The table lists 13 films that contain germanium with their mean nearest-neighbour distance and surface energy. We calculate all values with CHGNet 0.3.0 in the chgnet package.

```
crystal         crystal structure    film  mean nearest-neighbour distance (Å)  surface energy (J/m²)
GeSnO4(100)               P-42_1m   6.9 Å                                1.903                   0.75
ThRu2Ge2(100)              I4/mmm   6.4 Å                                2.585                   0.99
MnNi2Ge(110)              Heusler   6.2 Å                                2.444                   0.86
Pt2SiGe(100)               Pmn2_1   5.5 Å                                2.450                   0.71
CeCu2SiGe(100)               I4mm   4.1 Å                                2.516                   0.82
CaMn2Ge2(100)              I4/mmm   7.9 Å                                2.575                   0.90
Mn2SiGe(100)                 P2_1   4.6 Å                                2.378                   0.89
GeSn2C(100)                Pmn2_1   3.9 Å                                2.248                   0.58
RhGe(001)                    Pnma  12.9 Å                                2.491                   0.79
NiPtGe2(010)               Pmn2_1  11.2 Å                                2.439                   0.92
Si2GeC(11-20)                 R3m   8.4 Å                                1.988                   0.60
PtGe2(100)                   Pnnm  14.6 Å                                2.490                   0.81
Ge2TeSe(010)                   Cm   4.0 Å                                2.672                   0.14
```

At the top of the surface energy scale stands ThRu2Ge2(100), with 0.99 J/m². At the bottom stands Ge2TeSe(010), with 0.14 J/m². The surface energy neither rises nor falls in any clear way with the mean nearest-neighbour distance here.